Calculated distance to the site's neighbours and density of states near the Fermi level for point defects in crystals that contain tellurium

The table below lists the distance to the site's neighbours and density of states near the Fermi level of 12 point defects in crystals that contain tellurium, all calculated with PBEsol in the unnamed plane-wave code.

```
crystal     crystal structure                             defect  mean distance to neighbours (Å)  DOS within 0.4 eV of the Fermi level (states/eV per atom)
FeTe2                    Pnnm         Bi-doped, cell of 24 atoms                           2.6046                                                      0.389
Ta5Te2                      –  Sb-doped, sheet, cell of 28 atoms                           3.1022                                                      0.632
La4InTe3               I4/mmm         Ga-doped, cell of 32 atoms                           3.1155                                                      0.518
Zr5Te4                   I4/m         Ti-doped, cell of 27 atoms                           2.9100                                                      0.665
Sn2TeS3                  Ima2                             25% Bi                           2.8743                                                      0.283
GaTe                rock salt          I-doped, cell of 32 atoms                           3.0137                                                      0.394
ThBaTe4                  C2/m          S-doped, cell of 36 atoms                           2.5187                                                      0.196
CsTe2O6                  R-3m         As-doped, cell of 36 atoms                           1.8851                                                      0.079
GaIn3GeTe5               Imm2          P-doped, cell of 30 atoms                           2.6807                                                      0.382
ZrTiTe2N                    –  Hf-doped, sheet, cell of 35 atoms                           2.2346                                                      0.450
Ag4TeSe5                 I4/m          S-doped, cell of 30 atoms                           2.6951                                                      0.441
Sb3Te2                   R-3m         Se-doped, cell of 65 atoms                           3.1407                                                      0.500
```

There is a general tendency for the distance to the site's neighbours to be larger when the density of states near the Fermi level is higher, but it is a tendency, not a strict rule. Compare Hf-doped ZrTiTe2N with Sn2TeS3 with 25% Bi. Although Hf-doped ZrTiTe2N has the higher density of states near the Fermi level, 0.450 states/eV per atom against 0.283 states/eV per atom, its distance to the site's neighbours of 2.2346 Å is smaller than that of Sn2TeS3 with 25% Bi, 2.8743 Å. Of all the entries, As-doped CsTe2O6 has the lowest density of states near the Fermi level (0.079 states/eV per atom), while Ti-doped Zr5Te4 has the highest (0.665 states/eV per atom).